## Band gaps of crystals of two elements

PySCF 2.15.1 calculations with B3LYP gave the band gaps of the 8 crystals of two elements set out in the table. The geometries used here come from an earlier relaxation with LDA. The mean atomic mass is not a calculated result. It follows directly from the formula.

| crystal | structure | mean atomic mass (u) | band gap (eV) |
|---|---|---|---|
| HgSe | zinc blende | 139.78 | 0.00 |
| GaN | wurtzite | 41.87 | 3.64 |
| GaP | wurtzite | 50.35 | 2.66 |
| ZnSe | zinc blende | 72.18 | 2.87 |
| GaSb | wurtzite | 95.74 | 1.16 |
| SiGe | Pmma | 50.36 | 1.61 |
| GaAs | wurtzite | 72.32 | 1.69 |
| InSb | zinc blende | 118.29 | 0.93 |

By and large, the band gap falls as the mean atomic mass rises. Crystals whose mean atomic mass is higher tend to have a band gap that is smaller. Compare ZnSe and GaP. Although ZnSe has the higher mean atomic mass (72.18 u, with 50.35 u for GaP), its band gap is larger, at 2.87 eV against 2.66 eV. With just one element replaced by the next in its group, the band gap goes down step by step: GaN 3.64 eV, GaP 2.66 eV, GaAs 1.69 eV, GaSb 1.16 eV.